Calculations with PBE+D3(BJ) in CP2K 2026.2 were carried out for 16 films with (11-20) faces. The table gives the resulting ionisation energy, electron affinity and minimum direct gap. The crystal structures were relaxed beforehand with PBE.

| crystal | crystal structure | film | ionisation energy (eV) | electron affinity (eV) | minimum direct gap (eV) |
|---|---|---|---|---|---|
| Al2AsP(11-20) | R3m | 6.0 Å | 5.54 | 5.2 | 0.32 |
| Ga2SbAs(11-20) | R3m | 8.5 Å | 4.71 | 3.9 | 0.85 |
| GaIn4P5(11-20) | R3m | 6.2 Å | 5.39 | 4.7 | 0.89 |
| Ga3SbAs2(11-20) | P3m1 | 8.4 Å | 4.68 | 3.8 | 0.96 |
| HgZnTe2(11-20) | R3m | 9.1 Å | 5.09 | 4.1 | 1.04 |
| Ga2CS(11-20) | R3m | 7.0 Å | 5.20 | 4.2 | 1.11 |
| AlIn2As3(11-20) | P3m1 | 8.5 Å | 4.97 | 3.8 | 1.12 |
| ZnHgSe2(11-20) | P3m1 | 8.5 Å | 5.66 | 4.5 | 1.19 |
| GaAlSb2(11-20) | R3m | 4.4 Å | 4.97 | 3.8 | 1.38 |
| ZnHgS2(11-20) | R3m | 6.0 Å | 5.93 | 4.4 | 1.52 |
| Al4GaP5(11-20) | R3m | 7.8 Å | 5.77 | 4.4 | 1.60 |
| MgZn2O3(11-20) | P3m1 | 8.2 Å | 5.68 | 4.1 | 1.67 |
| GaInAsN(11-20) | P3m1 | 3.8 Å | 5.33 | 3.6 | 1.75 |
| LiAlS2(11-20) | R3m | 7.6 Å | 6.23 | 3.7 | 2.57 |
| LiAlO2(11-20) | R-3m | 7.1 Å | 5.66 | 2.4 | 3.26 |
| LiCl(11-20) | wurtzite | 13.7 Å | 7.74 | 1.9 | 5.83 |

A larger minimum direct gap generally goes together with a higher ionisation energy in this table. AlIn2As3(11-20) and Al2AsP(11-20) run against this tendency. AlIn2As3(11-20) has the larger minimum direct gap of the two (1.12 eV against 0.32 eV), yet its ionisation energy is lower (4.97 eV against 5.54 eV). Another exception concerns GaAlSb2(11-20) and GaIn4P5(11-20). Of the two, GaAlSb2(11-20) has the larger minimum direct gap, 1.38 eV as opposed to 0.89 eV. Its ionisation energy, however, is lower than that of GaIn4P5(11-20), at 4.97 eV against 5.39 eV. The largest minimum direct gap in the table belongs to LiCl(11-20), at 5.83 eV. The smallest belongs to Al2AsP(11-20), at 0.32 eV. Averaged over the 3 crystals that contain lithium, the minimum direct gap is 3.89 eV. For the others the average is 1.18 eV.